Crystals that contain lead: formation energy and volume per atom

The calculations cover 12 crystals that contain lead. They were run with r2SCAN in VASP. The table collects the resulting formation energy and volume per atom. The mean atomic mass follows from the formula, not from the calculations.

```
crystal      structure  formation energy (eV/atom)  mean atomic mass (u)  volume per atom (Å³)
HgPb5Se2S4       P-6m2                     -0.4614                   127                32.546
Si5Pb3            C222                      0.4176                    95                22.189
MgPb3       Cu3Au type                     -0.0086                   161                28.712
Pb8Se5S3          C2/m                     -0.6756                   134                28.393
Mo2Pb3O7        I4/mmm                     -1.5992                    77                13.812
Cs3Sn2PbI9       P-3m1                     -1.2357                   132                49.069
Cu3Pb             R-3m                      0.1479                    99                15.467
CdPb2Te2Se        I4mm                     -0.5027                   143                30.910
La2HfPbO6       P4/mmm                     -2.6558                    76                15.330
Si2GePb5            Cm                      0.3317                   146                33.245
NbSnPb2O6         I4/m                     -1.8664                    72                13.635
KScPb2O6          Amm2                     -1.6280                    59                15.283
```

Crystals with a larger volume per atom mostly have a higher mean atomic mass as well. This is a tendency, not a strict rule. One exception is Cs3Sn2PbI9 against MgPb3. Cs3Sn2PbI9 has the larger volume per atom (49.069 Å³ against 28.712 Å³). Yet its mean atomic mass is lower: 132 u against 161 u. HgPb5Se2S4 and Pb8Se5S3 give another counterexample. Here HgPb5Se2S4 has a larger volume per atom than Pb8Se5S3, at 32.546 Å³ versus 28.393 Å³. But the mean atomic mass of HgPb5Se2S4 is lower, at 127 u versus 134 u. Cs3Sn2PbI9 has the largest volume per atom here, 49.069 Å³. NbSnPb2O6 has the smallest, 13.635 Å³. The 4 crystals that contain oxygen have a mean volume per atom of 14.515 Å³. The others have a mean of 30.066 Å³.